We calculated surface energy and mean nearest-neighbour distance for 11 films that contain germanium with SevenNet-0+D3(BJ). SevenNet 0.13.0 was used for all runs. The results are listed below.

| crystal | crystal structure | film | surface energy (J/m²) | mean nearest-neighbour distance (Å) |
|---|---|---|---|---|
| Ca4SiGe(101) | P4/mmm | 8.2 Å | 0.6 | 3.05 |
| SiGe2Pb3C6(10-10) | P31m | 10.4 Å | 0.9 | 2.02 |
| ZrGeO4(010) | Cmmm | 16.9 Å | 1.3 | 1.94 |
| GeSnO4(100) | P-42_1m | 6.9 Å | 1.2 | 1.91 |
| TiGeO4(010) | Cmmm | 9.6 Å | 1.2 | 1.89 |
| SiGeO4(001) | P-42_1m | 11.1 Å | 2.7 | 1.81 |
| GeO2(0001) | P3_221 | 7.6 Å | 1.0 | 1.77 |
| Si3GeO8(010) | Cmmm | 9.1 Å | 1.5 | 1.76 |
| Al2SiGeO7(010) | Cm | 11.8 Å | 1.9 | 1.72 |
| SiGeN2O(100) | P2_1 | 14.5 Å | 1.8 | 1.69 |
| LiGeBO4(100) | I-4 | 9.0 Å | 1.6 | 1.58 |

Ca4SiGe(101) and LiGeBO4(100) mark the two ends of the mean nearest-neighbour distance range. The value is 3.05 Å for Ca4SiGe(101) and 1.58 Å for LiGeBO4(100). Where the mean nearest-neighbour distance is larger, the surface energy is mostly lower. Compare ZrGeO4(010) with GeO2(0001). The mean nearest-neighbour distance is 1.94 Å for ZrGeO4(010) and 1.77 Å for GeO2(0001). The surface energy is 1.3 J/m² for ZrGeO4(010) and 1.0 J/m² for GeO2(0001), so ZrGeO4(010) has the higher surface energy despite its larger mean nearest-neighbour distance.